Calculated density and mean nearest-neighbour distance of crystals that contain titanium

For 15 crystals that contain titanium we calculated the density and mean nearest-neighbour distance with MACE-MPA-0 in MACE, and the results are in the table below. Unlike the other columns, the mean atomic mass needs no calculation beyond the formula.

```
crystal	density (g/cm³)	mean atomic mass (u)	mean nearest-neighbour distance (Å)
CsTiSeO (Pmm2)	4.0	68.9	2.36
TiWSi4 (C2/m)	7.0	57.3	2.61
La2TiCuO6 (Fm-3m)	6.6	48.5	2.11
Ti6AlInN2 (P4/mmm)	5.2	45.7	2.25
Ce2TiAlO6 (P4/mmm)	6.5	45.1	2.06
TiCu2SnO6 (R3)	5.8	39.0	1.98
Ti2Ge3SnO9 (P4/mmm)	5.2	38.4	2.10
LiTi2SbO6 (R3)	4.5	32.0	1.93
ZrTi2O6 (P-3m1)	5.2	31.4	2.07
TiGeO4 (P-6m2)	2.2	30.7	1.76
Ti3GeO8 (P2/m)	4.6	28.7	1.94
CaTi2O4 (Cmcm)	4.3	28.5	2.07
Ca2TiSiO6 (P4/mmm)	4.0	25.2	1.98
TiAl3C3 (P6_3/mmc)	3.5	23.5	2.04
Li4TiS4 (I-42m)	1.8	22.7	2.37
```

Of all crystals in the table, TiWSi4 has the highest density (7.0 g/cm³) and Li4TiS4 the lowest density (1.8 g/cm³). There is a rough trend that the density is higher where the mean atomic mass is higher. CsTiSeO and Ti2Ge3SnO9 go the other way. Although the mean atomic mass of CsTiSeO (68.9 u) is higher than that of Ti2Ge3SnO9 (38.4 u), the density of CsTiSeO (4.0 g/cm³) is lower than that of Ti2Ge3SnO9 (5.2 g/cm³). With a volume per atom of 28.40 Å³ against 12.28 Å³ for Ti2Ge3SnO9, the atoms of CsTiSeO are spread out enough to make it the less dense of the two, despite their higher mass.